## Comparison of sheets that contain selenium by calculated work function, density of states near the Fermi level, energy above the bulk and band gap

The work function, density of states near the Fermi level, energy above the bulk and band gap of 7 sheets that contain selenium are listed in the table below. All values were calculated with r2SCAN+D3(BJ) in GPAW.

\begin{tabular}{lrrrrr}
\hline
crystal & form & work function (eV) & DOS within 0.2 eV of the Fermi level (states/eV per atom) & energy above the bulk (J/m²) & band gap (eV) \\
\hline
NbSe2 & 3 layers & 5.761 & 0.9 & 0.485 & 0.00 \\
TiSnSe3S & single layer & 5.995 & 0.2 & 0.322 & 0.00 \\
VSe2 & 3 layers & 5.174 & 0.8 & 0.480 & 0.00 \\
TiSe2 & 4 layers & 5.464 & 0.2 & 0.439 & 0.00 \\
HfSnSe4 & 3 layers & 6.151 & 0.2 & 0.312 & 0.00 \\
HfWSe4 & 2 layers & 5.790 & 0.5 & 0.431 & 0.00 \\
TaMoSe4 & 2 layers & 5.636 & 0.5 & 0.504 & 0.00 \\
\hline
\end{tabular}

In most cases, the energy above the bulk is lower where the work function is larger. An exception to this tendency is provided by NbSe2 and TiSe2: NbSe2 has the larger work function of the two (5.761 eV against 5.464 eV), yet its energy above the bulk (0.485 J/m²) is higher than that of TiSe2 (0.439 J/m²).